Listed below are the change in volume per atom, distance to the site's neighbours and substitution energy of 8 point defects in crystals that contain palladium. All values were obtained from calculations with PBEsol in Quantum ESPRESSO 7.5.

| crystal | crystal structure | defect | change in volume (%) | mean distance to neighbours (Å) | substitution energy (eV) |
|---|---|---|---|---|---|
| NiPdSiGe | Pm | Pb-doped, cell of 32 atoms | 2.4 | 2.736 | 1.31 |
| BaPd2As2 | I4/mmm | Y-doped, cell of 25 atoms | -2.6 | 3.378 | -0.19 |
| SrPd2As2 | I4/mmm | Ba-doped, cell of 25 atoms | 1.3 | 3.383 | 0.12 |
| Ti5Pd3Si8 | Pm | Au-doped, cell of 32 atoms | 0.9 | 2.651 | 1.56 |
| Pd | fcc | Fe-doped, cell of 27 atoms | -1.0 | 2.697 | 1.01 |
| AuPd | P4/mmm | Li-doped, cell of 32 atoms | -0.4 | 2.786 | -1.25 |
| PdSbSe | P2_13 | Br-doped, cell of 24 atoms | 1.2 | 2.728 | 0.28 |
| TiPd3 | Cu3Au type | Hf-doped, cell of 32 atoms | 0.9 | 2.771 | -0.86 |

The distance to the site's neighbours ranges from 2.651 Å for Au-doped Ti5Pd3Si8 to 3.383 Å for Ba-doped SrPd2As2. Crystals with a larger distance to the site's neighbours mostly have a lower substitution energy. This does not hold for Ba-doped SrPd2As2 and Li-doped AuPd. The distance to the site's neighbours of Ba-doped SrPd2As2 is larger (3.383 Å against 2.786 Å), but its substitution energy is higher (0.12 eV against -1.25 eV).